## Volumes per atom of crystals of two elements

Listed are 6 crystals of two elements with their volumes per atom, as calculated with BLYP in VASP. The mean atomic mass follows directly from the composition and is not a result of the calculations. With BLYP, volumes usually come out slightly too large and densities correspondingly slightly too low.

| crystal | structure | mean atomic mass (u) | volume per atom (Å³) |
|---|---|---|---|
| ZrB | P4/mmm | 51.0 | 18.22 |
| Cu2O | Pn-3m | 47.7 | 13.98 |
| AlP | CsCl type | 29.0 | 16.46 |
| GaGe | zinc blende | 71.2 | 26.35 |
| InPd | rock salt | 110.6 | 22.36 |
| CsMg3 | Pmm2 | 51.5 | 42.08 |

- In most cases the volume per atom is larger where the mean atomic mass is higher.
- InPd departs from this: its mean atomic mass is higher than that of CsMg3 (110.6 u against 51.5 u), yet its volume per atom is smaller (22.36 Å³ against 42.08 Å³).
- The mean atomic mass of ZrB (51.0 u) is close to that of CsMg3 (51.5 u), while the volume per atom is 18.22 Å³ and 42.08 Å³ respectively.
- CsMg3 has the largest volume per atom in the table, at 42.08 Å³, and Cu2O the smallest, at 13.98 Å³.